This table holds calculated shear modulus, Debye temperature and mean nearest-neighbour distance for 6 crystals of space group I-42m. The method was PET-OMAD-S, and the program was UPET. Whether each crystal can be made is not known from these calculations. Some are paper structures only.

```
crystal    shear modulus (GPa)  elastic Debye temperature (K)  mean nearest-neighbour distance (Å)
ZnCu2PbS4                24.43                         260.41                               2.3164
In4SbAs2P                25.16                         232.32                               2.6087
Al2CuAgS4                25.95                         326.11                               2.2997
HfCu4S4                  35.33                         314.17                               2.2954
Al4SbAs2P                36.05                         364.89                               2.4342
Ga4SbAs2P                38.65                         315.85                               2.4208
```

- A higher shear modulus usually goes with a higher Debye temperature in this table.
- Not all pairs follow the trend. In4SbAs2P has a higher shear modulus than ZnCu2PbS4 (25.16 GPa vs. 24.43 GPa). Its Debye temperature is lower, though: 232.32 K vs. 260.41 K.
- Only one element is swapped, moving down its group. The Debye temperature goes down step by step: Al4SbAs2P 364.89 K, Ga4SbAs2P 315.85 K, In4SbAs2P 232.32 K.